# Defect formation energy and outward shift of the neighbours of point defects in crystals that contain titanium

The table lists 15 point defects in crystals that contain titanium with their defect formation energy and outward shift of the neighbours. All values were calculated with PBEsol in the unnamed code.

```
crystal        crystal structure                                                            defect  defect formation energy (eV)  mean outward shift of neighbours (Å)
TiBe3                       R-3m                        Be vacancy (site 2 of 3), cell of 35 atoms                         1.511                                 -0.02
Ti8Si7Ge                    C2/m                        Si vacancy (site 4 of 5), cell of 31 atoms                         2.305                                 -0.01
TiMo                        Cmmm                               Ti-on-Mo antisite, cell of 32 atoms                        -0.019                                  0.01
Ti4Al2WC3                    R3m                        Ti vacancy (site 1 of 4), cell of 39 atoms                         6.799                                  0.03
PbTiO3                      P4mm                         O vacancy (1-fold site), cell of 29 atoms                         4.960                                  0.42
Ti3VO8                      C2/m                         O vacancy (site 1 of 3), cell of 35 atoms                         4.375                                  0.23
Ti2Al2NiCu2Ir              P-4m2                               Al-on-Ir antisite, cell of 32 atoms                         1.694                                  0.06
TiCrC2                      R-3m                                      Ti vacancy, cell of 27 atoms                         5.723                                 -0.02
Ti2WMoSi4                   Pmm2  W-on-Ti antisite (next to 4 Mo, 6 Si and 2 Ti), cell of 32 atoms                         1.227                                  0.00
TiO                         C2/m                         O vacancy (site 1 of 3), cell of 29 atoms                         6.524                                  0.05
Ti3SiC2                 P6_3/mmc                                       C vacancy, cell of 47 atoms                         2.332                                  0.06
Ti2FeCuO6                     R3                                      Cu vacancy, cell of 39 atoms                         0.335                                  0.10
Ti2Si3Ge                      C2       Si-on-Ti antisite (next to 3 Ge and 7 Si), cell of 36 atoms                         4.172                                  0.05
TiCdNi                     P-62m        Ni vacancy (next to 3 Cd, 2 Ni and 6 Ti), cell of 26 atoms                         1.907                                  0.05
Ti7TaC4                      R3m                        C vacancy (next to 6 Ti), cell of 23 atoms                         2.983                                  0.03
```

We see no clear link between the outward shift of the neighbours and the defect formation energy in these data. Group the crystals that contain oxygen. There are 4 of them, with a mean outward shift of the neighbours of 0.20 Å. The others average 0.02 Å. We treat the defects as neutral. Atoms are exchanged with the pure elements in the energies given.